## Table of formation energy, density of states near the Fermi level and Fermi velocity for crystals of two elements

This table reports the formation energy, density of states near the Fermi level and Fermi velocity of 11 crystals of two elements, calculated with PBEsol using VASP 6.6.1. No calculation is involved in the mean atomic mass, which follows from the composition given by the formula.

| crystal | structure | formation energy (eV/atom) | mean atomic mass (u) | DOS within 0.2 eV of the Fermi level (states/eV per atom) | mean Fermi velocity (×10⁵ m/s) |
|---|---|---|---|---|---|
| HfW | CsCl type | 0.1797 | 181.2 | 1.523 | 5.152 |
| CdHg3 | I4/mmm | 0.0040 | 178.5 | 0.325 | 11.227 |
| W2Mo | P-3m1 | −0.0037 | 154.5 | 0.499 | 7.926 |
| AlRe3 | R-3m | 0.0883 | 146.4 | 0.736 | 4.681 |
| Ta3Al | R-3m | −0.0825 | 142.5 | 0.833 | 4.446 |
| PtSi | NiAs type | −0.6325 | 111.6 | 0.346 | 9.004 |
| CuSn2 | I4/mmm | 0.0545 | 100.3 | 0.387 | 9.925 |
| MnNi | P4/mmm | −0.0890 | 56.8 | 0.757 | 3.332 |
| CoSi2 | CdI2 type | −0.2871 | 38.4 | 0.532 | 4.453 |
| Li3Ag | I4/mmm | −0.1307 | 32.2 | 0.364 | 7.732 |
| BP | NiAs type | 0.6772 | 20.9 | 0.268 | 10.488 |

Of all entries, MnNi has the lowest Fermi velocity at 3.332 ×10⁵ m/s, whereas CdHg3 reaches 11.227 ×10⁵ m/s, the highest Fermi velocity listed. Crystals with a higher density of states near the Fermi level tend to have a lower Fermi velocity. An exception is HfW: its density of states near the Fermi level (1.523 states/eV per atom) is higher than that of MnNi (0.757 states/eV per atom), yet its Fermi velocity, 5.152 ×10⁵ m/s, is higher than that of MnNi (3.332 ×10⁵ m/s).